Below you'll find density of states near the Fermi level, energy above the bulk and maximum atomic spin moment for 6 sheets that contain selenium. These are calculated values. I used the unnamed code with rVV10.

```
crystal,form,DOS within 0.2 eV of the Fermi level (states/eV per atom),energy above the bulk (J/m²),max. spin moment of an atom (μB)
Nb3ReSe8,2 layers,0.474,0.50,0.377
ZrHfV2Se8,2 layers,0.488,0.45,1.246
Mn2SbPSe6,2 layers,0.377,0.43,3.753
Fe2P2Se3S3,2 layers,0.607,0.37,3.223
VCrP2Se8,single layer,0.393,0.36,2.700
MnPSe3,2 layers,0.273,0.35,4.239
```

There is a rough inverse trend. A larger maximum atomic spin moment mostly comes with a lower energy above the bulk. The trend breaks for Mn2SbPSe6 and VCrP2Se8. Their maximum atomic spin moments are 3.753 μB and 2.700 μB, their energies above the bulk 0.43 J/m² and 0.36 J/m². So Mn2SbPSe6 has the larger maximum atomic spin moment but a higher energy above the bulk.